The mean nearest-neighbour distance, minimum direct gap and effective electron mass of 9 crystals that contain sodium follow. They were calculated with CP2K, using PBE+D3(BJ).

| crystal | structure | mean nearest-neighbour distance (Å) | minimum direct gap (eV) | electron mass (mₑ) |
|---|---|---|---|---|
| NaLi7O4 | P-43m | 2.010 | 4.663 | 0.61 |
| NaBCl4 | Cmcm | 2.038 | 5.798 | 0.48 |
| Na2La2SeO3 | Imm2 | 2.431 | 2.369 | 0.38 |
| NaLaSO | P4/nmm | 2.551 | 3.203 | 0.40 |
| Cs2NaAlCl6 | Fm-3m | 2.658 | 3.942 | 0.44 |
| KNa2SbCl6 | P4/m | 2.771 | 1.135 | 0.24 |
| KNa2SbBr6 | P4/m | 2.931 | 0.753 | 0.18 |
| Na3Sb | P6_3/mmc | 3.085 | 0.388 | 0.06 |
| NaSbTe2 | R-3m | 3.112 | 0.989 | 0.13 |

As a rule, the mean nearest-neighbour distance is smaller where the effective electron mass is larger. The rule is not strict. Not every pair fits. For Cs2NaAlCl6 the effective electron mass is 0.44 mₑ and the mean nearest-neighbour distance is 2.658 Å. For Na2La2SeO3 they are 0.38 mₑ and 2.431 Å. The mean nearest-neighbour distance of Cs2NaAlCl6 is larger, although its effective electron mass is larger. The mean nearest-neighbour distance is largest for NaSbTe2, 3.112 Å, and smallest for NaLi7O4, 2.010 Å.

These calculations do not show whether all of these crystals can be made. Some exist only on paper.